For 12 crystals of four elements, the Young's modulus and elastic constant C33 were computed at the PET-MAD-S 1.6 level with UPET. The results are collected in the table.

```
crystal     structure  Young's modulus (GPa)  C33 (GPa)
Zr2Hf2C3N        R-3m                  377.9        402
TiWCN             R3m                  350.6        436
TiW2Si5Ge        I4mm                  331.9        373
Y2Hf3PC4          R3m                  267.3        269
NaLiCo2O4        R-3m                  229.7        237
Ba2HfPbO6      P4/mmm                  219.2        270
AlSnS2F        P4/mmm                  159.2        214
MgV3Cu3Pd        P4mm                  126.4        146
ScZn2Te3H       P-6m2                   61.8        125
Mg5Hg3SeS7       P3m1                   46.5         87
GeSnTeSe          R3m                   44.8         24
CsKHfF6          P3m1                   25.0         34
```

Among the crystals listed, Zr2Hf2C3N has the highest Young's modulus, at 377.9 GPa, and CsKHfF6 the lowest, at 25.0 GPa. Crystals with a higher elastic constant C33 tend to have a higher Young's modulus as well.

Against this trend, the Young's modulus of TiWCN (350.6 GPa) is lower than that of Zr2Hf2C3N (377.9 GPa), even though the elastic constant C33 of TiWCN (436 GPa) is higher than that of Zr2Hf2C3N (402 GPa). The mean Young's modulus amounts to 331.9 GPa among the 3 crystals that contain carbon and to 138.3 GPa among the rest.